# Calculated defect formation energy and maximum gap near the Fermi level for oxygen vacancies in crystals that contain oxygen

Here are 10 oxygen vacancies in crystals that contain oxygen with their defect formation energy and maximum gap near the Fermi level. The values come from r2SCAN calculations run in VASP.

```
crystal,crystal structure,defect,defect formation energy (eV),max. gap near the Fermi level (eV)
Ga2CdO4,spinel,"O vacancy, cell of 27 atoms",4.270,1.1
WO3,P6/mmm,"O vacancy (site 2 of 2), cell of 23 atoms",1.400,1.2
Mg2ZnCdO4,Cm,"O vacancy (site 2 of 8), cell of 31 atoms",4.446,1.6
InGaZnO4,Imma,"O vacancy (next to 2 Ga, 1 In and 1 Zn), cell of 27 atoms",4.718,1.8
InHO2,Pmn2_1,"O vacancy (site 2 of 2), cell of 31 atoms",4.532,2.0
KNbO3,Amm2,"O vacancy (5-fold site), cell of 29 atoms",6.161,2.1
CsIO3,R3m,"O vacancy, cell of 34 atoms",1.929,2.1
Mg5ZnO6,P31m,"O vacancy (site 2 of 3), cell of 35 atoms",6.823,2.3
ZrTi3O8,Pm,"O vacancy (site 8 of 8), cell of 23 atoms",5.595,3.0
Al2SiO5,Pnma,"O vacancy (next to 1 Al and 1 Si), cell of 31 atoms",6.062,5.2
```

Crystals with a higher defect formation energy mostly have a larger maximum gap near the Fermi level as well, though not in every case. A case that breaks the pattern is the O vacancy in InGaZnO4. Its defect formation energy is higher than that of the O vacancy in CsIO3 (4.718 eV vs. 1.929 eV), and still its maximum gap near the Fermi level is smaller, 1.8 eV against 2.1 eV for the O vacancy in CsIO3. A further case is the O vacancy in KNbO3 versus the O vacancy in ZrTi3O8: with 6.161 eV against 5.595 eV, the O vacancy in KNbO3 has a higher defect formation energy, but with 2.1 eV against 3.0 eV, its maximum gap near the Fermi level is smaller. Compare the O vacancy in KNbO3 (defect formation energy 6.161 eV, maximum gap near the Fermi level 2.1 eV) with the O vacancy in Al2SiO5 (defect formation energy 6.062 eV, maximum gap near the Fermi level 5.2 eV): close in the first, clearly apart in the second.

All defects here are neutral. Their energies assume atoms are exchanged with the pure elements.